For 8 crystals of space group P6_3/mmc that contain tellurium, the elastic constant C33, band gap and elastic constant C12 were calculated with PBEsol using VASP. The results are collected in the following table.

| crystal | C33 (GPa) | band gap (eV) | C12 (GPa) |
|---|---|---|---|
| KCuTe | 36.5 | 0.661 | 35.5 |
| KLiTe | 21.6 | 2.368 | 13.0 |
| NaAuTe | 25.3 | 0.000 | 71.2 |
| RbAuTe | 30.7 | 0.000 | 51.3 |
| RbTlTe2 | 45.2 | 0.000 | 27.4 |
| KAuTe | 27.3 | 0.000 | 50.0 |
| LiTaTe2 | 78.7 | 0.562 | 29.3 |
| Cs2Te | 20.8 | 1.737 | 18.1 |

A higher elastic constant C12 mostly goes together with a smaller band gap in this table. Not every pair follows the trend, however. KCuTe has a higher elastic constant C12 than RbTlTe2, with 35.5 GPa compared with 27.4 GPa, but its band gap of 0.661 eV is larger than the 0.000 eV of RbTlTe2. Dividing the table into the 3 crystals that contain gold and the remainder gives mean band gaps of 0.000 eV and 1.066 eV, respectively.